Computed net spin moments per atom across crystals of space group P6/mmm

Listed below are the net spin moments per atom of 9 crystals of space group P6/mmm. The numbers come from calculations with PBE as the method and CP2K 2026.2 as the code. No calculation enters the mean atomic mass, which follows from the composition given by each formula.

```
crystal	net moment per atom (μB)	mean atomic mass (u)
YMn6Si4Ge2	0.880	52.0
TiFe6Ge6	0.960	63.0
FeGe	0.716	64.2
TiCo6Ge6	0.022	64.4
HfFe6Ge6	0.927	73.0
YMn6Si2Ge2Sn2	0.928	66.0
ScCo3P2	0.028	47.3
ZrFe6Ge6	0.947	66.3
LuCo3P2	0.049	69.0
```

In these data the net spin moment per atom does not follow the mean atomic mass in any evident way. The net spin moment per atom decreases step by step in the series TiFe6Ge6 0.960 μB, ZrFe6Ge6 0.947 μB, HfFe6Ge6 0.927 μB, in which one element descends through its group.